**Calculated volume per atom, effective electron mass and band gap of crystals that contain sulfur**

The table lists the volume per atom, effective electron mass and band gap of 12 crystals that contain sulfur, calculated with PBEsol in VASP 6.6.1. Unlike the other columns, the mean atomic mass is determined by the formula alone and was not calculated.

```
crystal     structure  mean atomic mass (u)  volume per atom (Å³)  electron mass (mₑ)  band gap (eV)
MgCd5S6          P31m                    65                  24.4                0.15          1.421
BaHf2PbS6      P4/mmm                    89                  23.8                0.24          0.569
MgZn5Se3S3         Pm                    57                  21.3                0.14          1.517
Al3InS4            Pm                    41                  21.0                0.46          1.685
AuCSN             R3m                    64                  20.6                0.49          0.996
Mg4PbS5        I4/mmm                    46                  19.5                0.47          0.479
MgS2             Pa-3                    29                  18.6                0.70          2.339
NaHS             Pbcm                    19                  16.4                0.33          3.005
ZnSO4             I-4                    27                  15.2                0.59          4.630
Ca2Zn2SO3        Pmm2                    36                  13.8                0.29          1.230
MnSO4            Cmcm                    25                  12.0                1.74          1.219
Mg3ZnSO3         Amm2                    27                  11.3                0.27          1.122
```

A higher mean atomic mass is, for most entries, accompanied by a larger volume per atom. Compared with NaHS, Mg3ZnSO3 combines a higher mean atomic mass (27 u versus 19 u) with a smaller volume per atom (11.3 Å³ versus 16.4 Å³), contrary to the tendency stated above.